Results for point defects in crystals that contain hafnium: density of states near the Fermi level and distance to the site's neighbours

Here we collect density of states near the Fermi level and distance to the site's neighbours of 9 point defects in crystals that contain hafnium, each value calculated with PBE using VASP.

```
crystal     crystal structure                                                               defect  DOS within 0.4 eV of the Fermi level (states/eV per atom)  mean distance to neighbours (Å)
HfTiSi4                  Amm2                                                             12.5% Ga                                                       0.26                            2.683
Hf2Ti2AlN3           P6_3/mmc                                                             8.33% Zr                                                       0.29                            2.275
ZrHfN2                   P3m1                                                             16.7% Ti                                                       0.34                            2.206
Hf2Ti3C2N3             I4/mmm                                                                25% P                                                       0.39                            2.343
HfIrSi2                Pmn2_1                                           As-doped, cell of 32 atoms                                                       0.41                            2.718
HfCo2Si2               I4/mmm  Zr-doped, −1.5% biaxial strain in the (001) plane, cell of 25 atoms                                                       0.54                            2.953
HfPd2                  I4/mmm                       20% Y, +2.4% biaxial strain in the (001) plane                                                       0.60                            2.964
HfIr3              Cu3Au type                                           Pt-doped, cell of 32 atoms                                                       0.70                            2.815
HfRh3              Cu3Au type                                           Ta-doped, cell of 32 atoms                                                       0.88                            2.752
```

The density of states near the Fermi level and the distance to the site's neighbours tend to rise together here: a higher density of states near the Fermi level usually comes with a larger distance to the site's neighbours. Compare ZrHfN2 with 16.7% Ti with HfTiSi4 with 12.5% Ga: the density of states near the Fermi level of ZrHfN2 with 16.7% Ti is higher (0.34 states/eV per atom against 0.26 states/eV per atom), and still its distance to the site's neighbours is smaller, at 2.206 Å against 2.683 Å.

Among these crystals, HfPd2 with 20% Y shows the largest distance to the site's neighbours (2.964 Å), while ZrHfN2 with 16.7% Ti shows the smallest (2.206 Å). Among these crystals, 3 contain nitrogen. Their distance to the site's neighbours averages 2.275 Å, while the rest average 2.814 Å.